# A table of longitudinal speed of sound, volume per atom and transverse speed of sound for crystals of two elements

Each row is one of 18 crystals of two elements, and the columns give its longitudinal speed of sound, volume per atom and transverse speed of sound as calculated with rev-vdW-DF2 using CP2K 2026.2.

| crystal | structure | longitudinal speed of sound (km/s) | volume per atom (Å³) | transverse speed of sound (km/s) |
|---|---|---|---|---|
| Au3N | ReO3 type | 3.2 | 19.8 | 1.2 |
| Rb2Te | antifluorite | 2.5 | 51.6 | 1.3 |
| CsF | rock salt | 3.0 | 27.6 | 1.6 |
| LuIn3 | Cu3Au type | 3.2 | 24.0 | 1.6 |
| GaIr3 | Cu3Au type | 4.6 | 14.4 | 2.2 |
| ScAg | CsCl type | 4.4 | 19.9 | 2.2 |
| RuBi2 | Pnnm | 3.8 | 25.2 | 2.2 |
| PtGe2 | Pnnm | 4.1 | 18.5 | 2.2 |
| WSe2 | Pa-3 | 4.6 | 20.2 | 2.4 |
| LaH2 | fluorite | 4.7 | 15.0 | 2.6 |
| InN | wurtzite | 5.4 | 16.2 | 2.8 |
| ZrPd3 | Cu3Au type | 5.3 | 16.1 | 2.8 |
| CeO2 | fluorite | 6.1 | 13.6 | 3.1 |
| InN | rock salt | 5.9 | 13.1 | 3.4 |
| Al2Cu | antifluorite | 6.4 | 16.1 | 3.7 |
| SiO2 | P6_222 | 9.0 | 13.8 | 4.5 |
| GeO2 | rutile | 7.9 | 9.8 | 4.7 |
| Si3N4 | I-43d | 11.4 | 9.7 | 6.6 |

Among these crystals, Si3N4 has the smallest volume per atom (9.7 Å³) and Rb2Te the largest (51.6 Å³). There is a clear tendency in the table. Crystals whose volume per atom is larger usually have a longitudinal speed of sound that is lower. Not every pair follows this. For InN (wurtzite) and GaIr3 the volume per atom is 16.2 Å³ and 14.4 Å³, and the longitudinal speed of sound is 5.4 km/s and 4.6 km/s, so InN (wurtzite) has the larger volume per atom but the higher longitudinal speed of sound.